In this exercise we look at 10 crystals that contain cobalt. Their density of states near the Fermi level and net spin moment per atom were calculated with PBE, using SIESTA, and are listed in the table. Unlike the other columns, the mean atomic mass is not calculated but taken from the formula.

```
crystal,mean atomic mass (u),DOS within 0.2 eV of the Fermi level (states/eV per atom),net moment per atom (μB)
ZnCoNiSn (P4mm),75.4,0.55,0.20
Co3Ir4Ru (P2),130.8,1.37,0.59
ScCo2 (cubic Laves),54.3,1.15,0.61
TiFeCoNi (P4mm),55.3,0.86,0.83
YHfFe2Co2 (Imm2),82.8,0.89,0.86
FeCo3B2 (Fmm2),42.4,0.93,0.91
LaMnCo (Imma),84.3,0.92,1.11
MnCo2Ni (Pmma),57.9,1.51,1.41
FeCo3 (Cu3Au type),58.2,1.01,1.88
Mn4CoNi2Pt (P4mm),73.9,0.54,2.25
```

The density of states near the Fermi level and the mean atomic mass show no clear relation in this table.